Computed density, effective electron mass and minimum direct gap for a set of crystals that contain oxygen

Listed below are 14 crystals that contain oxygen together with their density, effective electron mass and minimum direct gap, as calculated with HSE06+D3 in VASP 6.6.1. It should be kept in mind that some of these crystals exist only on paper. The calculations do not show whether each of them can actually be made.

| crystal | density (g/cm³) | electron mass (mₑ) | minimum direct gap (eV) |
|---|---|---|---|
| CO2 (Pa-3) | 1.61 | 0.71 | 8.572 |
| CO2 (Cmce) | 1.61 | 0.71 | 8.759 |
| CO2 (P4_2/mnm) | 1.61 | 0.71 | 8.740 |
| CO2 (Pnma) | 1.59 | 0.73 | 8.440 |
| TiAs2O6F2 (P-3m1) | 3.51 | 0.97 | 4.285 |
| TiN2O6F2 (P-3m1) | 2.87 | 0.97 | 3.010 |
| H2C10SO2F4 (P-1) | 1.89 | 1.02 | 4.256 |
| H2SeC10O2F4 (P-1) | 2.19 | 1.04 | 4.118 |
| TeH2C10O2F4 (P-1) | 2.44 | 1.12 | 3.706 |
| TiP2O6F2 (P-3m1) | 2.85 | 1.38 | 4.128 |
| H5C5N3O (P-1) | 1.53 | 2.01 | 3.929 |
| RuO4 (C2/c) | 3.35 | 2.35 | 3.927 |
| SO2 (Aea2) | 1.87 | 2.78 | 5.178 |
| H5SeC9ClO (P-1) | 2.01 | 4.97 | 1.921 |

As a rule, crystals with a larger minimum direct gap tend to have a smaller effective electron mass, though the tendency is not strict. A counterexample is provided by SO2 and TiN2O6F2. With a minimum direct gap of 5.178 eV, SO2 lies above TiN2O6F2 at 3.010 eV, but its effective electron mass, at 2.78 mₑ, is larger than the 0.97 mₑ found for TiN2O6F2. No simple group trend appears in TiN2O6F2 0.97 mₑ, TiP2O6F2 1.38 mₑ, TiAs2O6F2 0.97 mₑ: as one element moves down its group, the effective electron mass does not change monotonically.